We calculate the density of states near the Fermi level and work function of 7 films that contain silicon. We use r2SCAN and run the calculations in GPAW. The table below shows the results. The geometries are those relaxed with PBEsol, not with the method used for the values.

```
crystal           crystal structure                     film  DOS within 0.2 eV of the Fermi level (states/eV per atom)  work function (eV)
Ti2WSi3Ge3(100)                   –   8 Å, Ge at the surface                                                      0.493                 4.8
TaIrSi(010)                    Pnma                    3.8 Å                                                      0.733                 4.8
WSiGe(010)                     Pmmn                    8.0 Å                                                      0.569                 4.6
TiSi2(001)                     Cmcm                    8.9 Å                                                      0.309                 4.6
Nb3Si3SnAs2(100)                  –  10 Å, Sn at the surface                                                      0.459                 4.5
NiPdSi2(010)                 Pmc2_1                    5.8 Å                                                      0.519                 4.3
TiSiGe(001)                    C2/c                    8.6 Å                                                      0.745                 3.8
```

Compare the work function with the density of states near the Fermi level. No clear trend links them in this set. TiSi2(001) shows the lowest density of states near the Fermi level, 0.309 states/eV per atom. TiSiGe(001) shows the highest, 0.745 states/eV per atom.